The table below lists the density and volume per atom of 11 crystals that contain platinum, calculated with revPBE in GPAW 26.7.0. Unlike the other columns, the mean atomic mass is derived from the formula alone and not from the calculations.

<table>
<tr><th>crystal</th><th>structure</th><th>mean atomic mass (u)</th><th>density (g/cm³)</th><th>volume per atom (Å³)</th></tr>
<tr><td>PtIr</td><td>R-3m</td><td>193.7</td><td>21.2</td><td>15.154</td></tr>
<tr><td>PdPt2</td><td>P-3m1</td><td>165.5</td><td>17.5</td><td>15.722</td></tr>
<tr><td>YPtBi</td><td>half-Heusler</td><td>164.3</td><td>10.5</td><td>25.935</td></tr>
<tr><td>FePt3</td><td>Cu3Au type</td><td>160.3</td><td>17.5</td><td>15.165</td></tr>
<tr><td>AgPt</td><td>P4/mmm</td><td>151.5</td><td>14.9</td><td>16.850</td></tr>
<tr><td>NiPt2</td><td>fluorite</td><td>149.6</td><td>15.3</td><td>16.237</td></tr>
<tr><td>CuAuPtSn</td><td>F-43m</td><td>143.6</td><td>13.8</td><td>17.296</td></tr>
<tr><td>PtGe</td><td>zinc blende</td><td>133.9</td><td>9.8</td><td>22.660</td></tr>
<tr><td>AlPtMo6</td><td>Pm-3</td><td>99.7</td><td>10.6</td><td>15.672</td></tr>
<tr><td>Al2Pt</td><td>CdI2 type</td><td>83.0</td><td>8.6</td><td>15.950</td></tr>
<tr><td>Mg2Pt</td><td>antifluorite</td><td>81.2</td><td>6.4</td><td>21.099</td></tr>
</table>

Crystals with a higher density tend to have a smaller volume per atom, although the relation is not strict. Against this tendency, NiPt2 has a higher density than AlPtMo6 (15.3 g/cm³ and 10.6 g/cm³) but a larger volume per atom (16.237 Å³ and 15.672 Å³). The comparison between NiPt2 and AlPtMo6 shows that volume per atom alone does not determine density. The atoms of NiPt2 are heavier on average, at 149.6 u as opposed to 99.7 u, and this is why NiPt2 is the denser crystal despite its larger volume per atom. Another case of this kind concerns CuAuPtSn and Al2Pt. The density of CuAuPtSn, at 13.8 g/cm³, is higher than the 8.6 g/cm³ found for Al2Pt. Nevertheless, its volume per atom is larger, with 17.296 Å³ compared with 15.950 Å³. Since density is mean atomic mass over volume per atom, a larger volume per atom can be outweighed by heavier atoms. This is the case for CuAuPtSn, whose mean atomic mass of 143.6 u exceeds the 83.0 u of Al2Pt, making CuAuPtSn the denser of the two. With a density of 10.5 g/cm³, YPtBi is nearly matched by AlPtMo6 (10.6 g/cm³) in this respect, yet the volume per atom differs markedly, being 25.935 Å³ for YPtBi and 15.672 Å³ for AlPtMo6. The crystals YPtBi and PtIr mark the two ends of the range in volume per atom, with 25.935 Å³ and 15.154 Å³, respectively.